Calculations with CHGNet 0.3.0 in the chgnet package gave the lattice parameter c, minimum optical phonon frequency and maximum zone-centre phonon frequency without LO shift shown here. The table contains 7 crystals with the wurtzite structure. The mean atomic mass was taken from the formula, not from the calculations.

```json
[
  {"crystal": "LiF", "c (Å)": 4.9358, "min. optical phonon at Γ (cm⁻¹)": 118, "mean atomic mass (u)": 13.0, "max. phonon at Γ, no LO shift (cm⁻¹)": 449.1},
  {"crystal": "CuH", "c (Å)": 4.6750, "min. optical phonon at Γ (cm⁻¹)": 63, "mean atomic mass (u)": 32.3, "max. phonon at Γ, no LO shift (cm⁻¹)": 1147.0},
  {"crystal": "ZnO", "c (Å)": 5.2832, "min. optical phonon at Γ (cm⁻¹)": 91, "mean atomic mass (u)": 40.7, "max. phonon at Γ, no LO shift (cm⁻¹)": 473.3},
  {"crystal": "LiBr", "c (Å)": 6.5991, "min. optical phonon at Γ (cm⁻¹)": 30, "mean atomic mass (u)": 43.4, "max. phonon at Γ, no LO shift (cm⁻¹)": 272.8},
  {"crystal": "GaP", "c (Å)": 6.3664, "min. optical phonon at Γ (cm⁻¹)": 57, "mean atomic mass (u)": 50.3, "max. phonon at Γ, no LO shift (cm⁻¹)": 229.3},
  {"crystal": "CdS", "c (Å)": 6.9182, "min. optical phonon at Γ (cm⁻¹)": 31, "mean atomic mass (u)": 72.2, "max. phonon at Γ, no LO shift (cm⁻¹)": 239.6},
  {"crystal": "HgSe", "c (Å)": 7.4506, "min. optical phonon at Γ (cm⁻¹)": 21, "mean atomic mass (u)": 139.8, "max. phonon at Γ, no LO shift (cm⁻¹)": 146.9}
]
```

The maximum zone-centre phonon frequency without LO shift ranges from 146.9 cm⁻¹ for HgSe to 1147.0 cm⁻¹ for CuH. In most cases, the crystal with the higher maximum zone-centre phonon frequency without LO shift has the lower mean atomic mass. Some pairs break this pattern. CuH and LiF go against this tendency. CuH has the higher maximum zone-centre phonon frequency without LO shift of the two (1147.0 cm⁻¹ against 449.1 cm⁻¹). Yet its mean atomic mass is higher (32.3 u against 13.0 u).